We run PET-OMat-S calculations in UPET on 14 crystals of space group P4/nmm and collect their density and volume per atom in the table below. The mean atomic mass in the table doesn't come from the calculations. We get it straight from the formula.

| crystal | density (g/cm³) | mean atomic mass (u) | volume per atom (Å³) |
|---|---|---|---|
| LiMgBi | 5.66 | 80.08 | 23.485 |
| MnZnSb2 | 7.00 | 90.96 | 21.570 |
| LiZr | 3.75 | 49.08 | 21.707 |
| SnPb | 9.02 | 162.95 | 30.013 |
| InMo | 9.06 | 105.38 | 19.325 |
| MnPtSb | 10.00 | 123.93 | 20.577 |
| RbLiSe | 3.48 | 57.13 | 27.236 |
| Cu2Sb | 8.37 | 82.95 | 16.463 |
| LiZrSiP | 4.12 | 39.31 | 15.824 |
| FeCoPtMo | 12.53 | 101.45 | 13.450 |
| ScHfN2 | 9.02 | 62.87 | 11.568 |
| NaAlSi | 2.06 | 26.02 | 20.990 |
| VMnAs | 7.06 | 60.27 | 14.178 |
| CuBiSeO | 8.60 | 91.87 | 17.732 |

The density runs from 2.06 g/cm³ for NaAlSi up to 12.53 g/cm³ for FeCoPtMo. If we compare any two crystals, the one with the higher mean atomic mass most often has the higher density as well.

MnZnSb2 breaks this: its mean atomic mass is 90.96 u against 62.87 u for ScHfN2, so it has the higher mean atomic mass, yet its density of 7.00 g/cm³ is lower than the 9.02 g/cm³ of ScHfN2. MnZnSb2 has the heavier atoms, yet it is the less dense of the two. The reason is that its atoms take up more room, 21.570 Å³ per atom against 11.568 Å³ for ScHfN2. Density is mean atomic mass over volume per atom, so the extra volume outweighs the extra mass. We get a mean density of 4.25 g/cm³ for the 4 crystals that contain lithium and 8.27 g/cm³ for all the others.

These results leave open whether every crystal in the list can be made, and some of them exist only on paper.